For this table we took 13 crystals of space group Pmmm that contain molybdenum and ran PET-OMat-S calculations in UPET to get their bulk modulus and lattice parameter a. We did not compute the mean atomic mass. We just read it off the chemical formula.

| crystal | bulk modulus (GPa) | mean atomic mass (u) | a (Å) |
|---|---|---|---|
| Li5MoAsPN | 77.5 | 28 | 3.969 |
| Ti6NbCu4Mo | 125.9 | 61 | 3.193 |
| VNi4Mo | 209.8 | 64 | 2.592 |
| Co3Ni3Mo2 | 232.0 | 68 | 3.521 |
| NiPtMo2 | 238.2 | 111 | 2.688 |
| CoNiMo2 | 238.4 | 77 | 2.638 |
| TaCoRuMo | 240.1 | 109 | 3.689 |
| NiCuIrMo | 240.4 | 103 | 3.681 |
| MnMoB4 | 250.8 | 32 | 3.040 |
| NbW2Mo | 254.1 | 139 | 3.207 |
| CoRuWMo | 264.0 | 110 | 3.761 |
| PtIrWMo | 288.0 | 167 | 3.874 |
| IrRuWMo | 304.4 | 143 | 3.862 |

When we lined up bulk modulus against mean atomic mass, the crystals with a higher bulk modulus mostly had a higher mean atomic mass too, though not in every case. MnMoB4 and NiPtMo2 were among the cases that broke the trend. With 250.8 GPa, MnMoB4 had a bulk modulus that was higher than the 238.2 GPa of NiPtMo2, and still its mean atomic mass of 32 u was lower than the 111 u of NiPtMo2. Calculations of this sort did not show which of these crystals can be made, and some of them have only ever existed on paper.